# Results for chlorine-doped crystals: density of states near the Fermi level and change in volume per atom

The following table contains the calculated density of states near the Fermi level and change in volume per atom for 18 chlorine-doped crystals. All values were obtained with PBEsol in VASP 6.6.1.

```
crystal	crystal structure	defect	DOS within 0.4 eV of the Fermi level (states/eV per atom)	change in volume (%)
ZrHfC2	R-3m	Cl-doped, cell of 28 atoms	0.19	2.8
Re3MoTe4S4	R3m	Cl-doped, cell of 24 atoms	0.20	0.0
Zr2Hf2C3N	R-3m	Cl-doped, cell of 32 atoms	0.25	2.2
Hf2TiCN2	P3m1	Cl-doped, cell of 24 atoms	0.33	3.3
Zr2CS	P6_3/mmc	Cl-doped, cell of 32 atoms	0.35	2.2
Cu3AsS4	P-43m	Cl-doped, cell of 32 atoms	0.38	0.9
HfWN2	P-6m2	Cl-doped, cell of 36 atoms	0.40	3.0
MoB2	P6/mmm	Cl-doped, cell of 24 atoms	0.40	9.5
YS	rock salt	Cl-doped, cell of 32 atoms	0.46	0.2
Hf4CN2	I-4m2	Cl-doped, cell of 35 atoms	0.46	2.6
IrO2	P4_2/mnm	Cl-doped, cell of 24 atoms	0.48	3.6
PtRuO4	Cmmm	Cl-doped, cell of 24 atoms	0.57	4.2
CuO	P4_2/mmc	Cl-doped, cell of 32 atoms	0.57	3.7
CoS2	Pa-3	Cl-doped, cell of 24 atoms	0.58	0.8
Zr3O	R-3c	Cl-doped, cell of 32 atoms	0.65	2.3
Sr3AlO	Pm-3m	Cl-doped, cell of 40 atoms	0.66	3.8
NiS2	Pa-3	Cl-doped, cell of 24 atoms	0.69	0.5
TlNi2Se2	I4/mmm	Cl-doped, cell of 25 atoms	0.69	3.5
```

In this set of crystals, the change in volume per atom varied without any apparent dependence on the density of states near the Fermi level. The 5 crystals that contain carbon had a mean density of states near the Fermi level of 0.32 states/eV per atom, compared with 0.52 states/eV per atom for the remainder.